# Results for films with (110) faces that contain gold: mean nearest-neighbour distance and density of states near the Fermi level

This table collects the mean nearest-neighbour distance and density of states near the Fermi level of 9 films with (110) faces that contain gold. Each value was calculated in VASP with PBEsol.

```
crystal            crystal structure                     film  mean nearest-neighbour distance (Å)  DOS within 0.2 eV of the Fermi level (states/eV per atom)
Cu2Au(110)                         –   8 Å, Au at the surface                                 2.52                                                       0.32
Al3Ga5In2Au5(110)                  –  11 Å, In at the surface                                 2.57                                                       0.33
AlGaAu(110)             half-Heusler                    4.3 Å                                 2.60                                                       0.46
AlAuPt2(110)                       –   8 Å, Al at the surface                                 2.67                                                       0.43
Mg2CuAu(110)                       –   9 Å, Cu at the surface                                 2.69                                                       0.40
ZrCdAu(110)                        –  10 Å, Cd at the surface                                 2.82                                                       0.87
LaAu2(110)                         –   8 Å, Au at the surface                                 2.84                                                       0.75
ZrAu2(110)                         –  10 Å, Au at the surface                                 2.86                                                       0.48
LaAu(110)                          –  10 Å, La at the surface                                 3.05                                                       0.92
```

- Of all entries, LaAu(110) shows the highest density of states near the Fermi level and Cu2Au(110) the lowest, with values of 0.92 states/eV per atom and 0.32 states/eV per atom.
- For most pairs of crystals, the one with the larger mean nearest-neighbour distance also has the higher density of states near the Fermi level.
- Mg2CuAu(110) and AlGaAu(110) run against this tendency. Mg2CuAu(110) has the larger mean nearest-neighbour distance of the two (2.69 Å and 2.60 Å), while its density of states near the Fermi level is lower (0.40 states/eV per atom and 0.46 states/eV per atom).
- Although the mean nearest-neighbour distance of LaAu2(110) (2.84 Å) is close to that of ZrAu2(110) (2.86 Å), their density of states near the Fermi level differs clearly: 0.75 states/eV per atom against 0.48 states/eV per atom.
- The 3 crystals that contain aluminium have a mean density of states near the Fermi level of 0.41 states/eV per atom, while the others average 0.62 states/eV per atom.